The table below gives the effective hole mass and effective electron mass of 10 crystals of two elements, all calculated with PBE in CP2K 2026.2. Before these calculations, the structures were relaxed with PBEsol, a different method.

| crystal | structure | hole mass (mₑ) | electron mass (mₑ) |
|---|---|---|---|
| CsSi | I4_1/acd | 1.2 | 0.485 |
| CdS | P6_3mc | 0.3 | 0.125 |
| GeO2 | P4_2/mnm | 1.3 | 0.225 |
| NaCl | rock salt | 1.3 | 0.398 |
| HfO2 | P4_2/mnm | 1.9 | 0.774 |
| Y2O3 | P-3m1 | 0.9 | 0.767 |
| HfO2 | P2_1/c | 2.5 | 1.323 |
| ZnS | P6_3mc | 0.4 | 0.178 |
| Ta2O5 | Pbam | 4.7 | 0.717 |
| MnO | R-3m | 0.7 | 0.323 |

The effective electron mass ranges from 0.125 mₑ for CdS to 1.323 mₑ for HfO2 (P2_1/c). In most cases, the crystal with the larger effective electron mass also has the larger effective hole mass. Not every pair follows the tendency. Y2O3 has a larger effective electron mass than GeO2 (0.767 mₑ against 0.225 mₑ), yet its effective hole mass of 0.9 mₑ is smaller than the 1.3 mₑ of GeO2. The mean effective electron mass is 0.688 mₑ for the 6 crystals that contain oxygen and 0.296 mₑ for the remainder.